Table of ionisation energy, electron affinity and minimum direct gap for films with (110) faces

PBE0@PBE calculations in GPAW give the ionisation energy, electron affinity and minimum direct gap shown below for 11 films with (110) faces. The geometries come from an earlier PBE relaxation.

```
crystal	crystal structure	film	ionisation energy (eV)	electron affinity (eV)	minimum direct gap (eV)
SrCO3(110)	Pnma	8.4 Å	7.14	1.56	5.60
K3Na2Cl5(110)	–	11 Å, Na at the surface	7.77	1.80	5.98
Al2O3(110)	C2/m	8.6 Å	8.22	2.53	5.75
HfSiO4(110)	I4_1/amd	11.7 Å	9.57	2.53	7.04
CdTe(110)	zinc blende	7.0 Å	6.13	3.30	2.83
SiO2(110)	I-4	18.8 Å	9.91	3.48	6.45
Zn3SO2(110)	Cmc2_1	5.2 Å	7.81	3.71	4.26
InP(110)	zinc blende	16.9 Å	5.91	3.78	2.13
InAlN2(110)	I-42d	6.7 Å	6.42	3.80	3.01
CdS(110)	zinc blende	18.8 Å	7.02	4.16	2.86
HfSnS4(110)	I4_1/a	8.8 Å	6.92	4.50	2.44
```

Broadly, a crystal with a higher ionisation energy also has a larger minimum direct gap. Compared with K3Na2Cl5(110), Al2O3(110) has a higher ionisation energy (8.22 eV, 7.77 eV) and still a smaller minimum direct gap (5.75 eV, 5.98 eV).

For the 5 entries that contain oxygen, the mean minimum direct gap comes to 5.82 eV, compared with 3.21 eV for the rest. Similar ionisation energy, different minimum direct gap: SrCO3(110) has 7.14 eV and 5.60 eV, CdS(110) has 7.02 eV and 2.86 eV.